Point defects in crystals that contain aluminium and their maximum atomic spin moment and maximum gap near the Fermi level

Below you will find 12 point defects in crystals that contain aluminium. Their maximum atomic spin moment and maximum gap near the Fermi level were computed with PBE in VASP. Structure relaxation was done beforehand, using r2SCAN.

<table>
<tr><th>crystal</th><th>crystal structure</th><th>defect</th><th>max. spin moment of an atom (μB)</th><th>max. gap near the Fermi level (eV)</th></tr>
<tr><td>Al2CoO4</td><td>spinel</td><td>Co vacancy, cell of 55 atoms</td><td>2.67</td><td>0.895</td></tr>
<tr><td>Mg2Al3GaO8</td><td>R-3m</td><td>Al vacancy, cell of 27 atoms</td><td>0.45</td><td>3.820</td></tr>
<tr><td>AlGaO3</td><td>R3c</td><td>Al vacancy, cell of 39 atoms</td><td>0.43</td><td>3.604</td></tr>
<tr><td>ScAlN2</td><td>Pna2_1</td><td>Al vacancy, cell of 31 atoms</td><td>0.42</td><td>2.122</td></tr>
<tr><td>AlGa3O6</td><td>R3</td><td>Al vacancy, cell of 39 atoms</td><td>0.42</td><td>3.084</td></tr>
<tr><td>YAlO3</td><td>R32</td><td>Sn-doped, cell of 40 atoms</td><td>0.31</td><td>2.165</td></tr>
<tr><td>Sc2AlGaO6</td><td>Cm</td><td>Cl-doped, cell of 40 atoms</td><td>0.31</td><td>2.427</td></tr>
<tr><td>SrLaAlO4</td><td>I4mm</td><td>Pb-doped, cell of 35 atoms</td><td>0.27</td><td>2.125</td></tr>
<tr><td>ScAlO3</td><td>R3c</td><td>25% Pb</td><td>0.25</td><td>2.399</td></tr>
<tr><td>AlGa2InO6</td><td>R3</td><td>Hg-doped, cell of 40 atoms</td><td>0.18</td><td>1.629</td></tr>
<tr><td>AlBO3</td><td>R-3c</td><td>Zn-doped, cell of 40 atoms</td><td>0.08</td><td>5.954</td></tr>
<tr><td>AlN</td><td>wurtzite</td><td>Al interstitial, cell of 49 atoms</td><td>0.04</td><td>1.977</td></tr>
</table>

Among these crystals, the Co vacancy in Al2CoO4 has the largest maximum atomic spin moment (2.67 μB) and the Al interstitial in AlN the smallest (0.04 μB). We do not see any clear link between maximum gap near the Fermi level and maximum atomic spin moment for these crystals.